On the change in volume per atom and distance to the site's neighbours of germanium-doped crystals

We calculated the change in volume per atom and distance to the site's neighbours of 10 germanium-doped crystals with SevenNet-0 in SevenNet 0.13.0. The table reports the results.

\begin{tabular}{lrrrr}
\hline
crystal & crystal structure & defect & change in volume (\%) & mean distance to neighbours (Å) \\
\hline
AuPdSn2 & P-3m1 & Ge-doped, cell of 36 atoms & 1.22 & 2.894 \\
Al2Os & I4/mmm & Ge-doped, −1.6\% biaxial strain in the (001) plane, cell of 48 atoms & 0.61 & 2.840 \\
Ga2Te5 & I4/m & Ge-doped, cell of 28 atoms & -0.13 & 2.688 \\
AlB5Sb6 & P3m1 & Ge-doped, cell of 48 atoms & 1.76 & 2.605 \\
Ga3As2P & I-4m2 & Ge-doped, cell of 30 atoms & 0.01 & 2.452 \\
AlP & I-4m2 & Ge-doped, −0.8\% biaxial strain in the (001) plane, cell of 54 atoms & 0.33 & 2.449 \\
SiC & wurtzite & Ge-doped, cell of 48 atoms & 0.65 & 1.969 \\
Si3C5 & P-43m & Ge-doped, cell of 64 atoms & 1.79 & 1.889 \\
Ba3SrNb2O9 & P-3m1 & Ge-doped, cell of 30 atoms & -2.68 & 1.851 \\
BN & wurtzite & Ge-doped, cell of 36 atoms & 3.42 & 1.748 \\
\hline
\end{tabular}

In these data, the distance to the site's neighbours and the change in volume per atom appear unrelated. The change in volume per atom ranges from -2.68 % for Ge-doped Ba3SrNb2O9 to 3.42 % for Ge-doped BN.